# Calculated volume per atom, elastic constant C11, Young's modulus and Poisson's ratio of crystals that contain zirconium

PET-OMat-S calculations performed in UPET 0.3.1 provide the volume per atom, elastic constant C11, Young's modulus and Poisson's ratio of the 16 crystals that contain zirconium collected here.

```
crystal        structure  volume per atom (Å³)  C11 (GPa)  Young's modulus (GPa)  Poisson's ratio
Ba2ZrTe4          I4/mmm                  39.5      65.31                  33.98             0.34
ZrHfAlPt           F-43m                  18.4     135.62                  15.68             0.48
ZrCd2        cubic Laves                  21.7     143.00                 104.58             0.30
Zr2MnAl          Heusler                  17.9     158.92                  90.26             0.38
ZrHfAl2Au2         P-62m                  18.6     188.82                 150.77             0.31
ScZrInC            P-6m2                  18.6     189.33                 135.70             0.24
ZrVSiC               R3m                  13.9     230.20                 129.77             0.36
ZrV2H4            I4_1/a                   8.4     241.46                 167.28             0.33
Zr3HfAl2C2          P3m1                  17.2     242.80                 209.66             0.21
ZrTaSiC              R3m                  15.1     250.53                  97.21             0.40
ZrCoP       half-Heusler                  15.4     302.58                 222.21             0.28
ZrMoN2               P-6                  11.8     412.92                 332.04             0.29
ZrNb3C2N2           P3m1                  11.4     472.91                 343.95             0.29
Zr3TiN4            Pm-3m                  11.6     484.43                 330.42             0.27
ZrTaC2            P4/mmm                  12.0     498.04                 454.12             0.22
ZrHfN2          I4_1/amd                  11.9     501.19                 337.73             0.27
```

ZrHfAlPt and Zr3HfAl2C2 mark the two ends of the Poisson's ratio range, at 0.48 and 0.21 respectively. Young's modulus and Poisson's ratio are negatively correlated in this set: crystals whose Young's modulus is higher mostly have a lower Poisson's ratio. Compared with Zr3HfAl2C2, ZrNb3C2N2 combines a higher Young's modulus (343.95 GPa versus 209.66 GPa) with a higher Poisson's ratio (0.29 versus 0.21), contrary to the tendency stated above. The tendency is also not followed by ZrMoN2 relative to ScZrInC. The Young's modulus is higher for ZrMoN2 (332.04 GPa) than for ScZrInC (135.70 GPa), whereas the Poisson's ratio is higher for ZrMoN2 (0.29) than for ScZrInC (0.24).